## Calculated electron affinity and effective electron mass of sheets that contain tellurium

Below are 10 sheets that contain tellurium with their electron affinity and effective electron mass, each calculated with LDA using CP2K.

```
crystal             form  electron affinity (eV)  electron mass (mₑ)
SnTe        single layer                     3.6               0.069
BiSbTe3         2 layers                     4.6               0.081
BiSbTeSe2       2 layers                     4.9               0.088
Bi2Sb2Te5S      2 layers                     4.7               0.088
BiSbTe2Se   single layer                     4.6               0.092
Bi2Te2S     single layer                     4.6               0.101
Sb2Te2Se    single layer                     4.5               0.101
In2TeSe         2 layers                     4.5               0.130
MoTe2           3 layers                     4.1               0.513
Sc2SnTe4    single layer                     4.8               0.776
```

The table reveals no clear link between the effective electron mass and the electron affinity. At 4.9 eV, the electron affinity of BiSbTeSe2 is the largest in the table. The smallest electron affinity belongs to SnTe, with 3.6 eV. Among the crystals that contain bismuth, 5 in number, the electron affinity averages 4.7 eV. Among the rest it averages 4.3 eV.